**Maximum gap near the Fermi level and change in volume per atom of point defects in crystals that contain germanium**

8 point defects in crystals that contain germanium. Columns: maximum gap near the Fermi level and change in volume per atom. Values calculated with PBE, run in GPAW 26.7.0.

```
crystal    crystal structure                      defect  max. gap near the Fermi level (eV)  change in volume (%)
Si3Ge9N16                 P1  Sn-doped, cell of 28 atoms                                 2.3                 2.352
MgZnGe2O6                 R3  In-doped, cell of 40 atoms                                 2.3                 3.443
Si2GeN4                I-42d                      25% In                                 1.7                10.414
Si5Ge                  P-3m1  Sb-doped, cell of 36 atoms                                 0.5                 0.922
Ge3N4                  I-43d  Se-doped, cell of 28 atoms                                 0.5                 6.581
SiGe             zinc blende  As-doped, cell of 32 atoms                                 0.5                 0.118
Si7GeSn2                  Cm                     3.57% B                                 0.3                -2.328
Si3Ge                  P-3m1  Ga-doped, cell of 32 atoms                                 0.2                 0.116
```

Where the maximum gap near the Fermi level is larger, the change in volume per atom is mostly larger too. Counterexample: maximum gap near the Fermi level of Sn-doped Si3Ge9N16 is larger than that of Se-doped Ge3N4 (2.3 eV, 0.5 eV), yet the change in volume per atom of Sn-doped Si3Ge9N16 is smaller (2.352 %, 6.581 %).